**The electron affinity and band gap of sheets that contain sulfur**

I ran optB88-vdW calculations in CP2K for 8 sheets that contain sulfur, and the table collects the resulting electron affinity and band gap. All structures were first relaxed with PBE+D3(BJ), and the calculations start from those.

```
crystal                form  electron affinity (eV)  band gap (eV)
BiSbS3             2 layers                   5.498           0.75
InS      parallel, S over S                   5.073           1.43
PtS2               2 layers                   4.897           0.80
MoTeS              2 layers                   5.213           0.87
In3Se2S            2 layers                   4.962           1.07
Hf2Se3S            3 layers                   5.294           0.60
HfTiS4         single layer                   5.953           0.43
WS2                3 layers                   4.222           1.13
```

The largest band gap in the table belongs to InS, at 1.43 eV, and the smallest to HfTiS4, at 0.43 eV. I see a general tendency for the electron affinity to be smaller when the band gap is larger. It is a tendency, not a law. The tendency does not hold for InS compared with PtS2. Although the band gap of InS is larger (1.43 eV against 0.80 eV), its electron affinity, 5.073 eV, is larger than the 4.897 eV of PtS2.